Defect formation energy and outward shift of the neighbours of silver vacancies

The table lists defect formation energy and outward shift of the neighbours for 17 silver vacancies. All values were calculated with r2SCAN in VASP 6.6.1.

| crystal | crystal structure | defect | defect formation energy (eV) | mean outward shift of neighbours (Å) |
|---|---|---|---|---|
| AgHF2 | R-3m | Ag vacancy, cell of 31 atoms | 0.890 | 0.2 |
| Ag5HgSbO6 | P-31c | Ag vacancy (3-fold site), cell of 25 atoms | 1.280 | 0.0 |
| SrAg2Ge2 | I4/mmm | Ag vacancy, cell of 24 atoms | 0.950 | 0.0 |
| ScAg | CsCl type | Ag vacancy, cell of 31 atoms | 0.914 | -0.1 |
| InAgSe2 | I-42d | Ag vacancy, cell of 31 atoms | 1.015 | -0.2 |
| CaAg | Cmcm | Ag vacancy, cell of 23 atoms | 0.179 | 0.0 |
| AgCl | rock salt | Ag vacancy, cell of 31 atoms | 0.678 | 0.1 |
| YAg | CsCl type | Ag vacancy, cell of 31 atoms | 0.726 | 0.0 |
| Ta2Al5Ag | P4/mmm | Ag vacancy, cell of 31 atoms | 0.662 | -0.1 |
| Li2AgSn | Heusler | Ag vacancy, cell of 31 atoms | 0.558 | 0.0 |
| AgAuTe4 | P2/c | Ag vacancy, cell of 23 atoms | 0.768 | -0.1 |
| MgZnAg6 | P4/mmm | Ag vacancy (next to 8 Ag and 4 Zn), cell of 31 atoms | 0.640 | -0.1 |
| AgBr | rock salt | Ag vacancy, cell of 31 atoms | -0.509 | 0.1 |
| Ag | fcc | Ag vacancy, cell of 26 atoms | 0.941 | 0.0 |
| Na3In2Ag | Fd-3m | Ag vacancy, cell of 23 atoms | 0.748 | 0.0 |
| Ag5Pb2O6 | P-31m | Ag vacancy (6-fold site), cell of 25 atoms | 0.540 | 0.1 |
| AgAuF4 | I4/mcm | Ag vacancy, cell of 23 atoms | 1.940 | 0.2 |

1.940 eV for the Ag vacancy in AgAuF4 is the highest defect formation energy listed. The lowest is -0.509 eV, for the Ag vacancy in AgBr. Here the outward shift of the neighbours varies without a clear connection to the defect formation energy. Each defect is neutral, and its energy counts atoms exchanged with the pure elements.